Below are PBEsol results for 18 point defects in crystals that contain tungsten. The calculations were run in GPAW and give the density of states near the Fermi level and substitution energy of each crystal.

```
crystal,crystal structure,defect,DOS within 0.4 eV of the Fermi level (states/eV per atom),substitution energy (eV)
Ta3WMo3,R3m,"Nb-doped, −2.25% biaxial strain in the (0001) plane, cell of 28 atoms",0.50,0.1
W4Mo,R-3m,"V-doped, cell of 35 atoms",0.50,-0.4
TaW,P2/m,"V-doped, cell of 32 atoms",0.74,0.1
RbKWCl6,F-43m,"Bi-doped, cell of 36 atoms",0.65,-1.0
WSiGe,I4mm,"Cu-doped, cell of 27 atoms",0.29,1.2
WSi2,I4/mmm,"Ta-doped, cell of 27 atoms",0.17,-0.2
WMoN2,Pmm2,"Bi-doped, cell of 32 atoms",0.47,4.1
NbWC,P4/nmm,"Zr-doped, cell of 24 atoms",0.45,-0.8
Al10WMo,P312,"Ga-doped, cell of 36 atoms",0.19,0.2
TiAl2W3C2,P3m1,"Ta-doped, cell of 32 atoms",0.44,-1.1
Ti2WSi6,C222,"Mg-doped, cell of 36 atoms",0.32,3.1
WSiC2,P3m1,"N-doped, cell of 36 atoms",0.33,-1.5
Al5CoW2,P4/mmm,"Ga-doped, cell of 32 atoms",0.48,0.2
HfW2,cubic Laves,"Zr-doped, cell of 24 atoms",0.45,0.1
Ti2Al9W,P4/mmm,"Ge-doped, cell of 24 atoms",0.62,0.4
W,bcc,"V-doped, cell of 32 atoms",0.45,-0.4
W3Si5Ge,Cm,"In-doped, cell of 27 atoms",0.19,2.2
WN,WC type,"P-doped, cell of 36 atoms",0.49,1.2
```

Density of states near the Fermi level and substitution energy show no clear relation in this table. The 5 crystals that contain silicon have a mean density of states near the Fermi level of 0.26 states/eV per atom. For the others, the mean is 0.49 states/eV per atom.